I ran revPBE calculations in GPAW on 8 crystals that contain phosphorus to get their maximum atomic spin moments. The table gives the results. The geometries come from an earlier relaxation with PBE. The mean atomic mass is not a result of the calculations. It follows directly from the formula.

```
crystal     structure  max. spin moment of an atom (μB)  mean atomic mass (u)
Li4Fe3MoP4       Amm2                              1.38                 34.60
MnCrP2          P-3m1                              1.61                 42.22
MnMoP2          P-3m1                              1.76                 53.21
Cr2AsP          P-6m2                              2.18                 52.47
Fe6AsP2           P-6                              2.18                 52.44
Fe2P            P-62m                              2.19                 47.55
Fe6As2P           P-6                              2.27                 57.32
Cr2BiP          P-6m2                              2.73                 85.99
```

I see the mean atomic mass and the maximum atomic spin moment rising together in most cases: a crystal with a higher mean atomic mass usually has a larger maximum atomic spin moment. MnMoP2 does not fit this: its mean atomic mass is higher than that of Fe2P (53.21 u against 47.55 u), yet its maximum atomic spin moment is smaller (1.76 μB against 2.19 μB). In this set the maximum atomic spin moment is smallest for Li4Fe3MoP4 (1.38 μB) and largest for Cr2BiP (2.73 μB).